Ran 9 crystals that contain tantalum in GPAW with PBEsol. The table lists the resulting minimum optical phonon frequency and elastic constant C44.

```
crystal    structure  min. optical phonon at Γ (cm⁻¹)  C44 (GPa)
TaVRu2        P4/mmm                            112.5         83
TaNbRu2       P4/mmm                            106.3         80
TaSi3C4         P3m1                             82.6         67
Hf2TaNbC4     P4/mmm                            116.5        186
Cs2TaNbO6     P4/mmm                           −358.8        116
TaNbC2           P-6                            100.5        133
TaMoC2           P-6                             99.5        121
TaNb2C3        P-3m1                            125.8        264
TaNbV2C4      P4/mmm                            123.5        175
```

Where the minimum optical phonon frequency is higher, the elastic constant C44 is mostly higher as well. Compare TaVRu2 and TaNbC2. TaVRu2 has the higher minimum optical phonon frequency, 112.5 cm⁻¹ against 100.5 cm⁻¹. But its elastic constant C44 is lower, 83 GPa against 133 GPa.

TaNb2C3 and TaNbV2C4 barely differ in minimum optical phonon frequency (125.8 cm⁻¹, 123.5 cm⁻¹). In elastic constant C44 they are well apart (264 GPa, 175 GPa). Minimum optical phonon frequency runs from −358.8 cm⁻¹ for Cs2TaNbO6 up to 125.8 cm⁻¹ for TaNb2C3. A minus sign on a phonon frequency means the frequency is imaginary. In that case the structure is not stable in this form. The calculations say nothing about whether each crystal can be made. Some of them exist only on paper.